For 14 crystals of space group P6_3/mmc, the table gives the basal-plane thermal expansion coefficient at 300 K, band gap and elastic constant C13 as obtained from PBEsol calculations carried out with VASP. No calculation enters the mean atomic mass. It follows from the formula of each crystal.

| crystal | basal-plane thermal expansion coefficient at 300 K (×10⁻⁶/K) | mean atomic mass (u) | band gap (eV) | C13 (GPa) |
|---|---|---|---|---|
| ZrBeSi | 6.03 | 43 | 0.000 | 81 |
| HfBeSi | 6.13 | 72 | 0.000 | 87 |
| LiNbO2 | 7.66 | 33 | 1.664 | 45 |
| KNbS2 | 8.04 | 49 | 0.820 | 36 |
| InAgO2 | 8.27 | 64 | 0.286 | 90 |
| GaAuO2 | 9.30 | 75 | 0.000 | 114 |
| RbAuTe | 9.64 | 137 | 0.000 | 11 |
| KCuTe | 10.53 | 77 | 0.661 | 12 |
| SrAgP | 12.48 | 75 | 0.205 | 33 |
| BaAuAs | 12.71 | 136 | 0.000 | 33 |
| SrLiP | 18.79 | 42 | 1.200 | 25 |
| BaLiSb | 21.57 | 89 | 0.555 | 21 |
| Li3N | 28.88 | 9 | 1.192 | 17 |
| K3Sb | 31.11 | 60 | 0.422 | 4 |

Of the crystals listed, K3Sb has the largest basal-plane thermal expansion coefficient at 300 K, 31.11 ×10⁻⁶/K, and ZrBeSi the smallest, 6.03 ×10⁻⁶/K. Crystals with a higher elastic constant C13 tend to have a smaller basal-plane thermal expansion coefficient at 300 K, although the trend is not without exceptions. The trend does not hold for SrLiP and RbAuTe. With 25 GPa, SrLiP has the higher elastic constant C13 (against 11 GPa for RbAuTe), but its basal-plane thermal expansion coefficient at 300 K is larger: 18.79 ×10⁻⁶/K against 9.64 ×10⁻⁶/K. The mean basal-plane thermal expansion coefficient at 300 K is 19.23 ×10⁻⁶/K for the 4 crystals that contain lithium and 11.42 ×10⁻⁶/K for all other crystals in the table.